## A comparison of mean nearest-neighbour distance, density and minimum direct gap among crystals that contain gallium

The following table summarises calculated mean nearest-neighbour distance, density and minimum direct gap for 12 crystals that contain gallium, obtained with r2SCAN+D3(BJ) in VASP. The mean atomic mass given in the table is not a calculated result but follows directly from the chemical formula.

| crystal | structure | mean nearest-neighbour distance (Å) | mean atomic mass (u) | density (g/cm³) | minimum direct gap (eV) |
|---|---|---|---|---|---|
| Ga4SbAs3 | P-43m | 2.481 | 78 | 5.433 | 0.46 |
| GaBAsP | R3m | 2.149 | 47 | 4.624 | 0.62 |
| GaBAs2 | R3m | 2.171 | 58 | 5.340 | 0.65 |
| Ga2TeS | R3m | 2.462 | 75 | 4.804 | 0.98 |
| Ga5InSe6 | Cm | 2.462 | 78 | 5.122 | 1.26 |
| GaSe | R-3m | 2.441 | 74 | 5.026 | 1.30 |
| GaAlAs2 | Pmn2_1 | 2.443 | 62 | 4.546 | 1.74 |
| Ga3AsP2 | P3m1 | 2.363 | 58 | 4.612 | 1.76 |
| AlGa2P3 | I-4m2 | 2.353 | 43 | 3.576 | 2.07 |
| GaB7N8 | Imm2 | 1.477 | 16 | 2.746 | 2.20 |
| GaS | P6_3mc | 2.326 | 51 | 3.942 | 2.24 |
| ZnGa2S4 | I-4 | 2.285 | 48 | 3.857 | 3.02 |

Sorting the crystals by mean atomic mass reveals a general tendency for the mean nearest-neighbour distance to be larger where the mean atomic mass is higher. A counterexample is provided by GaBAs2, whose mean atomic mass of 58 u is higher than the 43 u of AlGa2P3, while its mean nearest-neighbour distance of 2.171 Å is smaller than that of AlGa2P3, which is 2.353 Å. At 2.481 Å, the mean nearest-neighbour distance of Ga4SbAs3 is largest among these crystals, and at 1.477 Å, that of GaB7N8 is smallest.